# Elastic constant C13, elastic constant C11, shear modulus and volume per atom for a set of crystals of four elements

The table below lists the elastic constant C13, elastic constant C11, shear modulus and volume per atom of 11 crystals of four elements, all calculated at the PET-OMat-S+D3(BJ) level with UPET.

```
crystal	C13 (GPa)	C11 (GPa)	shear modulus (GPa)	volume per atom (Å³)
YSc3InN5 (I4mm)	106.0	362.45	128.5	12.2
Ti2GaNi2P (R3m)	97.4	264.88	82.5	14.0
Ti2InNi2P (R3m)	104.1	224.78	65.7	15.1
InBAsP (R3m)	50.8	119.89	43.6	19.3
Ga4Sb2AsP (I-42m)	42.0	93.19	35.8	25.1
Al2GaSb2As (P3m1)	29.2	105.26	31.3	26.8
Al2InSbAs2 (I-4m2)	46.8	107.31	29.9	26.7
ScAsTeSe2 (R3m)	28.3	88.27	29.1	24.0
MgCdSn2P4 (I-4)	49.6	85.17	28.6	24.9
BaCa2AsP (P4mm)	20.5	56.97	8.1	35.3
InSbTe2S (R3m)	23.7	62.96	6.7	28.4
```

There is a general tendency for the elastic constant C11 to be higher in those crystals whose shear modulus is higher. Compare Ga4Sb2AsP with Al2InSbAs2. With 35.8 GPa against 29.9 GPa, Ga4Sb2AsP has a higher shear modulus, yet its elastic constant C11 of 93.19 GPa is lower than the 107.31 GPa of Al2InSbAs2.

The calculations leave open whether every crystal considered here can be produced, and certain of them are known only as hypothetical structures.